# Computed values of defect formation energy and gap between filled and empty levels for point defects in crystals that contain hafnium

The table lists the defect formation energy and gap between filled and empty levels of 12 point defects in crystals that contain hafnium, all calculated with PBE in Quantum ESPRESSO 7.5.

| crystal | crystal structure | defect | defect formation energy (eV) | gap between filled and empty levels (eV) |
|---|---|---|---|---|
| Zr2HfSiO8 | Cmm2 | Hf-on-Zr antisite (site 1 of 2), cell of 24 atoms | -0.4 | 2.60 |
| HfSi2SnO8 | Cmm2 | O vacancy (site 3 of 4), cell of 23 atoms | 4.2 | 2.30 |
| Na3HfF8 | Cmcm | H interstitial, cell of 25 atoms | -3.8 | 1.35 |
| Zr2HfTiO8 | Pm | H interstitial, cell of 25 atoms | 2.6 | 1.09 |
| HfSn3O8 | Pmmm | O vacancy (site 4 of 4), cell of 23 atoms | 3.8 | 0.81 |
| HfTiS4 | Pc | Ti-on-Hf antisite, cell of 24 atoms | 1.0 | 0.54 |
| HfO2 | I4_1/amd | Hf vacancy, cell of 29 atoms | 7.0 | 0.38 |
| HfSnTe4 | I-4 | Hf vacancy, −1.2% biaxial strain in the (001) plane, cell of 29 atoms | 2.1 | 0.21 |
| HfSn3S8 | R-3m | S vacancy (next to 1 Hf and 2 Sn), cell of 23 atoms | 1.1 | 0.04 |
| ZrHfO4 | I4_1/a | Hf vacancy, cell of 23 atoms | 16.3 | 0.00 |
| ZrHfSi2O8 | I-4m2 | Si vacancy (site 2 of 2), cell of 35 atoms | 14.8 | 0.00 |
| HfSiGe2O8 | P2 | Ge vacancy (site 2 of 2), cell of 23 atoms | 9.8 | 0.00 |

The calculated defect formation energy was highest for the Hf vacancy in ZrHfO4 (16.3 eV) and lowest for the H interstitial in Na3HfF8 (-3.8 eV). Where the gap between filled and empty levels was larger, the defect formation energy was usually lower.

One counterexample was the O vacancy in HfSi2SnO8, whose gap between filled and empty levels of 2.30 eV was larger than that of the Ti-on-Hf antisite in HfTiS4, at 0.54 eV. Its defect formation energy, 4.2 eV, was nevertheless higher than the 1.0 eV found for the Ti-on-Hf antisite in HfTiS4. A further exception was found for the O vacancy in HfSn3O8 and the S vacancy in HfSn3S8: the O vacancy in HfSn3O8 had the larger gap between filled and empty levels (0.81 eV against 0.04 eV), yet its defect formation energy was higher than that of the S vacancy in HfSn3S8 (3.8 eV against 1.1 eV).